For 10 films that contain selenium, the table gives the band gap, ionisation energy and mean nearest-neighbour distance as we calculate them with PBEsol, using the unnamed plane-wave code.

\begin{tabular}{lrrrrr}
\hline
crystal & crystal structure & film & band gap (eV) & ionisation energy (eV) & mean nearest-neighbour distance (Å) \\
\hline
Zn2BeSe2S(11-20) & P3m1 & 3.8 Å & 3.10 & 6.2 & 2.194 \\
Mg6Se5S(010) & C2/m & 17.2 Å & 1.14 & 4.9 & 2.625 \\
MgSe(110) & rock salt & 11.7 Å & 1.17 & 5.0 & 2.615 \\
Cd5TeSeS3(11-20) & R3m & 4.2 Å & 2.03 & 5.8 & 2.498 \\
Cd4HgTe4Se(010) & Imm2 & 11.4 Å & 0.81 & 5.2 & 2.718 \\
MgZn4Se4S(11-20) & R3m & 6.0 Å & 2.16 & 5.8 & 2.371 \\
HfCu2Se3(110) & C2/m & 11.2 Å & 0.75 & 5.3 & 2.390 \\
GeSb2Te2Se2(0001) & R-3m & 13.0 Å & 0.41 & 4.2 & 2.873 \\
CuBSe2(110) & I-42d & 3.7 Å & 1.86 & 5.7 & 2.054 \\
Mg2Zn2HgSe5(100) & I-4m2 & 4.1 Å & 1.81 & 5.6 & 2.433 \\
\hline
\end{tabular}

As a tendency, the table pairs a larger band gap with a higher ionisation energy. Mg6Se5S(010) and HfCu2Se3(110) go against this tendency: Mg6Se5S(010) has the larger band gap (1.14 eV against 0.75 eV), yet its ionisation energy is lower, 4.9 eV against 5.3 eV. The 3 crystals that contain zinc have a mean band gap of 2.36 eV, the others one of 1.17 eV.